We ran r2SCAN calculations in GPAW 26.7.0 for 13 films that contain tin, and the table gives their ionisation energy, surface energy, electron affinity and minimum direct gap.

| crystal | crystal structure | film | ionisation energy (eV) | surface energy (J/m²) | electron affinity (eV) | minimum direct gap (eV) |
|---|---|---|---|---|---|---|
| Mg3SnPb2Se6(010) | C2/m | 12.4 Å | 4.4 | 0.430 | 3.27 | 1.1 |
| SnPbTe2(110) | P4/mmm | 12.7 Å | 4.3 | 0.169 | 3.49 | 0.8 |
| SnSe(110) | rock salt | 8.4 Å | 4.7 | 0.158 | 3.72 | 1.1 |
| Cs2SnCl6(111) | Fm-3m | 18.6 Å | 7.1 | 0.083 | 3.83 | 3.3 |
| Rb2SnCl6(111) | Fm-3m | 11.7 Å | 7.2 | 0.082 | 3.97 | 3.3 |
| CdSnAs2(110) | I-42d | 4.3 Å | 5.5 | 0.482 | 4.18 | 1.4 |
| ZnSnAsP(010) | Cc | 4.1 Å | 5.4 | 0.607 | 4.21 | 1.6 |
| MgSnAs2(110) | I-42d | 8.6 Å | 5.4 | 0.664 | 4.27 | 1.3 |
| PtSnSe(001) | P2_13 | 9.5 Å | 5.2 | 0.864 | 4.64 | 0.7 |
| GeSnO4(100) | I-4m2 | 5.8 Å | 6.6 | 0.994 | 4.82 | 2.1 |
| TiSnS4(110) | Imma | 7.5 Å | 6.4 | 0.364 | 5.52 | 0.9 |
| HfSnO4(100) | Cmmm | 16.9 Å | 7.7 | 1.229 | 5.69 | 2.1 |
| SnO2(100) | rutile | 12.1 Å | 8.4 | 1.474 | 6.32 | 2.2 |

The highest surface energy in the table belongs to SnO2(100), at 1.474 J/m². At the other end is Rb2SnCl6(111), with 0.082 J/m². There is a tendency for the electron affinity to be larger in crystals whose surface energy is higher. The tendency does not hold for Mg3SnPb2Se6(010) and Rb2SnCl6(111). The surface energy of Mg3SnPb2Se6(010) is higher, at 0.430 J/m² against 0.082 J/m², but its electron affinity is smaller: 3.27 eV against 3.97 eV. Another case that does not fit is ZnSnAsP(010) compared with TiSnS4(110). With 0.607 J/m², ZnSnAsP(010) has a higher surface energy than TiSnS4(110) with 0.364 J/m², and still the electron affinity of ZnSnAsP(010) (4.21 eV) is smaller than that of TiSnS4(110) (5.52 eV). Of the crystals in the table, 3 contain oxygen. Their mean surface energy is 1.232 J/m², and that of the others is 0.390 J/m².